# Poisson's ratio, elastic constant C13, bulk modulus and transverse speed of sound of crystals of space group P4/mmm that contain molybdenum

The Poisson's ratio, elastic constant C13, bulk modulus and transverse speed of sound given below were computed for 10 crystals of space group P4/mmm that contain molybdenum at the MACE-MPA-0 level, with MACE used for all runs.

```json
[
  {"crystal": "VMoC2", "Poisson's ratio": 0.30, "C13 (GPa)": 187.99, "bulk modulus (GPa)": 349.56, "transverse speed of sound (km/s)": 4.77},
  {"crystal": "MoTe3O12", "Poisson's ratio": 0.23, "C13 (GPa)": 10.27, "bulk modulus (GPa)": 152.29, "transverse speed of sound (km/s)": 4.44},
  {"crystal": "Co2RuMo", "Poisson's ratio": 0.28, "C13 (GPa)": 178.24, "bulk modulus (GPa)": 250.27, "transverse speed of sound (km/s)": 3.55},
  {"crystal": "TaCo6Mo", "Poisson's ratio": 0.27, "C13 (GPa)": 165.23, "bulk modulus (GPa)": 228.40, "transverse speed of sound (km/s)": 3.32},
  {"crystal": "Al2RhMo", "Poisson's ratio": 0.29, "C13 (GPa)": 124.10, "bulk modulus (GPa)": 155.09, "transverse speed of sound (km/s)": 3.20},
  {"crystal": "NbWMo2", "Poisson's ratio": 0.33, "C13 (GPa)": 180.29, "bulk modulus (GPa)": 298.81, "transverse speed of sound (km/s)": 3.16},
  {"crystal": "TaNbMo6", "Poisson's ratio": 0.34, "C13 (GPa)": 181.00, "bulk modulus (GPa)": 290.96, "transverse speed of sound (km/s)": 3.07},
  {"crystal": "NiMoSi2", "Poisson's ratio": 0.39, "C13 (GPa)": 207.03, "bulk modulus (GPa)": 251.79, "transverse speed of sound (km/s)": 2.99},
  {"crystal": "Ti2NiMo", "Poisson's ratio": 0.36, "C13 (GPa)": 91.14, "bulk modulus (GPa)": 137.56, "transverse speed of sound (km/s)": 2.47},
  {"crystal": "Ta5Mo3", "Poisson's ratio": 0.37, "C13 (GPa)": 168.73, "bulk modulus (GPa)": 251.31, "transverse speed of sound (km/s)": 2.23}
]
```

Where a crystal has a higher elastic constant C13 than another, its bulk modulus is in most cases higher as well. An exception is found for NiMoSi2 and NbWMo2: NiMoSi2 has the higher elastic constant C13 of the two (207.03 GPa against 180.29 GPa), yet its bulk modulus is lower (251.79 GPa against 298.81 GPa). The lowest bulk modulus is obtained for Ti2NiMo (137.56 GPa) and the highest bulk modulus for VMoC2 (349.56 GPa).